### Worked example: work function, density of states near the Fermi level and surface energy of films with (100) faces that contain silicon

This exercise uses 9 films with (100) faces that contain silicon. Their work function, density of states near the Fermi level and surface energy come from calculations with PBEsol in ABINIT 10.8.3.

```
crystal       crystal structure   film  work function (eV)  DOS within 0.2 eV of the Fermi level (states/eV per atom)  surface energy (J/m²)
Si5C(100)                  Imm2  5.3 Å                5.14                                                       0.55                   1.52
PtSi(100)                  Pnma  8.4 Å                5.03                                                       0.35                   1.78
TiSi(100)                  Cmmm  5.4 Å                3.96                                                       0.89                   1.79
ZrTiSi2(100)             Pmn2_1  7.4 Å                3.78                                                       0.59                   2.08
TiSi2(100)                 Fddd  3.6 Å                3.95                                                       0.64                   2.20
Ti2SiC(100)                Imm2  7.3 Å                4.15                                                       0.97                   2.31
TiWSi2(100)                Imm2  6.2 Å                3.92                                                       0.62                   2.35
WMoSi4(100)                C2/m  4.0 Å                4.78                                                       0.76                   2.50
CoRuSi2(100)               P2_1  4.6 Å                4.68                                                       0.95                   2.76
```

Of all the crystals, Ti2SiC(100) has the highest density of states near the Fermi level. It is 0.97 states/eV per atom. At the other end stands PtSi(100), with 0.35 states/eV per atom. The density of states near the Fermi level and the surface energy mostly rise together. A crystal with a higher density of states near the Fermi level usually has a higher surface energy. Not every pair follows the trend. Take TiSi(100) and TiWSi2(100), with a density of states near the Fermi level of 0.89 states/eV per atom and 0.62 states/eV per atom. The surface energy values are 1.79 J/m² and 2.35 J/m². So the surface energy of TiSi(100) is lower, against the trend.